For 19 films that contain sulfur, I computed the band gap, mean nearest-neighbour distance and electron affinity with VASP at the PBEsol level, and the results are collected in the following table.

\begin{tabular}{lrrrrr}
\hline
crystal & crystal structure & film & band gap (eV) & mean nearest-neighbour distance (Å) & electron affinity (eV) \\
\hline
Be3HgSe2S2(11-20) & R3m & 9.1 Å & 1.4 & 2.169 & 3.93 \\
Mg4CdS5(100) & I-4m2 & 4.0 Å & 2.9 & 2.372 & 3.36 \\
OsS2(001) & Pa-3 & 8.4 Å & 0.5 & 2.239 & 4.38 \\
Zn5TeSeS3(010) & Imm2 & 5.9 Å & 1.4 & 2.336 & 3.75 \\
ZnCd3Se2S2(11-20) & R3m & 6.2 Å & 1.7 & 2.450 & 4.08 \\
YTlS2(11-20) & R-3m & 5.9 Å & 0.8 & 2.742 & 3.38 \\
MgZn3S4(100) & Pmn2\_1 & 3.8 Å & 3.2 & 2.256 & 3.17 \\
MgS(10-10) & wurtzite & 13.9 Å & 3.2 & 2.401 & 3.24 \\
BaZrS3(100) & Pnma & 10.6 Å & 0.9 & 2.589 & 4.88 \\
PbS(001) & rock salt & 18.0 Å & 0.9 & 2.786 & 3.53 \\
Ge4SnTe2S3(11-20) & R3m & 4.0 Å & 1.0 & 2.514 & 3.89 \\
Mg3Se2S(100) & I-4m2 & 4.1 Å & 3.1 & 2.427 & 3.01 \\
Cd3Se2S(10-10) & – & 11 Å, S at the surface & 1.2 & 2.534 & 4.62 \\
Li2ScBiS4(010) & C2/m & 5.7 Å & 0.7 & 2.473 & 4.27 \\
Cu4Au2S3(001) & – & 8 Å, Au at the surface & 0.9 & 2.253 & 3.90 \\
MgCdS2(110) & P4/mmm & 10.6 Å & 0.4 & 2.595 & 4.53 \\
Hg2SeS(010) & Cm & 10.6 Å & 0.7 & 2.528 & 4.77 \\
Mg3TeSeS(11-20) & P3m1 & 8.5 Å & 2.3 & 2.499 & 3.45 \\
Lu2S3(0001) & R-3c & 6.0 Å & 1.6 & 2.498 & 3.07 \\
\hline
\end{tabular}

Crystals with a larger electron affinity mostly have a smaller band gap. ZnCd3Se2S2(11-20) does not fit this tendency: its electron affinity is larger than that of YTlS2(11-20) (4.08 eV against 3.38 eV), yet its band gap is larger (1.7 eV against 0.8 eV). The mean band gap is 2.5 eV for the 6 crystals that contain magnesium and 1.1 eV for the others.